**Calculated density, band gap and volume per atom of crystals that contain nitrogen**

The following table gives calculated values of the density, band gap and volume per atom for 7 crystals that contain nitrogen. All calculations were carried out with SCAN in GPAW 26.7.0.

\begin{tabular}{lrrrr}
\hline
crystal & structure & density (g/cm³) & band gap (eV) & volume per atom (Å³) \\
\hline
NaSbN2 & R-3m & 5.765 & 2.140 & 12.441 \\
TiN & zinc blende & 4.293 & 0.000 & 11.967 \\
HfN & rock salt & 13.964 & 0.000 & 11.445 \\
Hf2TaCN2 & Pm & 14.080 & 0.000 & 11.360 \\
NbN & WC type & 8.243 & 0.000 & 10.769 \\
NbN & rock salt & 8.347 & 0.000 & 10.635 \\
AlN & rock salt & 4.136 & 5.423 & 8.229 \\
\hline
\end{tabular}

- In most cases, a crystal with a higher density than another had a smaller band gap.
- One exception was NaSbN2: its density was higher than that of TiN (5.765 g/cm³ against 4.293 g/cm³), yet its band gap, 2.140 eV, was larger than the 0.000 eV of TiN.
- The density ranged from 4.136 g/cm³ for AlN to 14.080 g/cm³ for Hf2TaCN2.